# Calculated effective electron mass, minimum direct gap and effective hole mass of crystals that contain selenium

The effective electron mass, minimum direct gap and effective hole mass of 12 crystals that contain selenium were computed with LDA in GPAW. The table collects the results. The crystal structures had been relaxed beforehand with PBEsol. The column for mean atomic mass is derived from the formula alone.

| crystal | structure | electron mass (mₑ) | minimum direct gap (eV) | hole mass (mₑ) | mean atomic mass (u) |
|---|---|---|---|---|---|
| Cd2SeS | P3m1 | 0.065 | 0.5 | 0.19 | 84.0 |
| Cd2SeS | Pm | 0.066 | 0.5 | 0.19 | 84.0 |
| ZnSe | zinc blende | 0.086 | 1.2 | 0.21 | 72.2 |
| MgZnSe2 | R3m | 0.118 | 1.5 | 0.28 | 61.9 |
| BeCdSeS | P3m1 | 0.139 | 0.9 | 0.32 | 58.1 |
| MgZnSe2 | Cm | 0.133 | 1.6 | 0.35 | 61.9 |
| MgZnSe2 | Pmn2_1 | 0.134 | 1.7 | 0.35 | 61.9 |
| GeSe2 | I-42d | 0.549 | 1.6 | 0.38 | 76.9 |
| ZnPb3Se2S2 | P3m1 | 0.465 | 1.4 | 0.55 | 113.6 |
| WSe3 | P4/ncc | 0.304 | 0.5 | 0.59 | 105.2 |
| NbAg3Se4 | P-43m | 1.101 | 1.7 | 0.59 | 91.6 |
| P2Se5 | Fdd2 | 0.511 | 0.4 | 0.85 | 65.3 |

The largest effective electron mass in the table is that of NbAg3Se4, 1.101 mₑ. The smallest is that of Cd2SeS (P3m1), 0.065 mₑ. Where the effective electron mass is larger, the effective hole mass is usually larger too. Compare GeSe2 and WSe3. The effective electron mass is 0.549 mₑ for GeSe2 and 0.304 mₑ for WSe3. The effective hole mass of GeSe2, 0.38 mₑ, is nevertheless smaller than that of WSe3, 0.59 mₑ. The 3 crystals that contain cadmium have a mean effective electron mass of 0.090 mₑ. The others have a mean of 0.378 mₑ.